# Calculated values: density and density of states near the Fermi level of crystals of two elements

The following 9 crystals of two elements are shown with density and density of states near the Fermi level. The calculations used revPBE+D3(BJ) and were run in Quantum ESPRESSO 7.5.

\begin{tabular}{lrrr}
\hline
crystal & structure & density (g/cm³) & DOS within 0.2 eV of the Fermi level (states/eV per atom) \\
\hline
BaLi & CsCl type & 3.0 & 1.3 \\
BaCd & CsCl type & 5.7 & 0.7 \\
ZnSe2 & CdI2 type & 6.5 & 0.6 \\
InSb & rock salt & 7.1 & 0.6 \\
In2Au & antifluorite & 10.1 & 0.4 \\
Li3Au & Fm-3m & 6.7 & 0.3 \\
Ga2Au & antifluorite & 9.9 & 0.3 \\
Al2Au & antifluorite & 7.9 & 0.3 \\
CdO & rock salt & 8.0 & 0.0 \\
\hline
\end{tabular}

The density ranges from 3.0 g/cm³ for BaLi to 10.1 g/cm³ for In2Au. Crystals with a higher density of states near the Fermi level mostly have a lower density. An exception is In2Au. It has a higher density of states near the Fermi level than Li3Au (0.4 states/eV per atom and 0.3 states/eV per atom), yet a higher density (10.1 g/cm³ and 6.7 g/cm³).